Here we collect 14 films that contain phosphorus. For each one the table gives the ionisation energy, electron affinity, minimum direct gap and mean nearest-neighbour distance, calculated with r2SCAN using the unnamed code.

| crystal | crystal structure | film | ionisation energy (eV) | electron affinity (eV) | minimum direct gap (eV) | mean nearest-neighbour distance (Å) |
|---|---|---|---|---|---|---|
| K4ZnP2(11-20) | R-3m | 5.7 Å | 2.0 | 1.2 | 0.776 | 2.73 |
| CsCd4P3(11-20) | R-3m | 6.5 Å | 4.2 | 3.7 | 0.540 | 2.69 |
| Sr2ZnAsP(110) | Cmc2_1 | 16.3 Å | 2.8 | 1.7 | 1.041 | 2.65 |
| In3SbAsP(100) | Imm2 | 6.5 Å | 4.9 | 4.4 | 0.893 | 2.64 |
| Ga3Sb2P(010) | Imm2 | 12.5 Å | 4.7 | 4.2 | 0.720 | 2.46 |
| Al6As5P(010) | Cm | 12.1 Å | 5.7 | 4.2 | 1.903 | 2.41 |
| Ga2InAsP2(010) | Imm2 | 6.0 Å | 5.3 | 5.0 | 1.150 | 2.40 |
| AlGaInP3(010) | Imm2 | 9.9 Å | 5.6 | 4.3 | 1.690 | 2.38 |
| Al3As2P(11-20) | P3m1 | 7.9 Å | 5.8 | 4.2 | 1.760 | 2.38 |
| Ga3As2P(100) | I-4m2 | 4.0 Å | 5.5 | 3.6 | 1.888 | 2.34 |
| AlGa2In2P5(010) | Cm | 4.0 Å | 5.8 | 3.6 | 2.364 | 2.33 |
| GaP(110) | zinc blende | 3.8 Å | 5.8 | 3.7 | 2.409 | 2.28 |
| HgP4(010) | P2_1/c | 13.0 Å | 5.1 | 4.4 | 0.665 | 2.26 |
| Be5Sn5As4P6(110) | – | 10 Å, As at the surface | 5.1 | 4.6 | 0.639 | 2.25 |

If you compare pairs of crystals, the one with the larger minimum direct gap mostly also has the higher ionisation energy. An example that breaks the pattern: Sr2ZnAsP(110) (minimum direct gap 1.041 eV, ionisation energy 2.8 eV) and Be5Sn5As4P6(110) (minimum direct gap 0.639 eV, ionisation energy 5.1 eV). Although the minimum direct gap of Sr2ZnAsP(110) is larger, its ionisation energy is lower. The mean minimum direct gap is 1.929 eV for the 4 crystals that contain aluminium and 1.072 eV for all others.